# Calculated density, mean nearest-neighbour distance and density of states near the Fermi level for crystals of space group Cm

The table lists the density, mean nearest-neighbour distance and density of states near the Fermi level of 15 crystals of space group Cm, calculated with PBEsol in SIESTA. No calculation enters the mean atomic mass, which follows from the formula.

| crystal | density (g/cm³) | mean atomic mass (u) | mean nearest-neighbour distance (Å) | DOS within 0.2 eV of the Fermi level (states/eV per atom) |
|---|---|---|---|---|
| BaMg2Al2 | 2.96 | 47.98 | 2.9186 | 0.53 |
| SiC | 2.99 | 20.05 | 1.7986 | 0.16 |
| Si4GeC3 | 3.70 | 27.63 | 1.8706 | 0.21 |
| Si2GeC | 3.89 | 35.20 | 2.0342 | 0.13 |
| In4P3Cl3 | 4.26 | 65.86 | 2.5022 | 0.15 |
| Ga3SbAsPN2 | 5.41 | 58.10 | 2.1237 | 0.13 |
| Al3AgSn | 5.47 | 61.51 | 2.8176 | 0.40 |
| Al3CuAg | 5.55 | 50.47 | 2.6433 | 0.32 |
| SbAsTe2S | 5.97 | 96.79 | 2.7132 | 0.13 |
| InSbTe2S | 6.19 | 104.77 | 2.8137 | 0.48 |
| BiSbTe2S | 6.91 | 123.60 | 2.8575 | 0.15 |
| Zr2HfMoC2N2 | 8.71 | 63.62 | 2.2334 | 0.51 |
| Co2NiCu | 9.37 | 60.03 | 2.4261 | 1.15 |
| NiCuRu2 | 10.99 | 81.09 | 2.5117 | 1.12 |
| Cu4AgPt | 11.93 | 92.86 | 2.5312 | 0.31 |

The density tends to be higher where the mean atomic mass is higher. SbAsTe2S runs against this: its mean atomic mass is higher than that of Co2NiCu (96.79 u against 60.03 u), but its density is lower (5.97 g/cm³ against 9.37 g/cm³). SbAsTe2S has heavier atoms than Co2NiCu but is still less dense. The cause is the larger room each atom of SbAsTe2S takes up, 26.92 Å³ compared with 10.64 Å³. The highest density belongs to Cu4AgPt, the lowest to BaMg2Al2.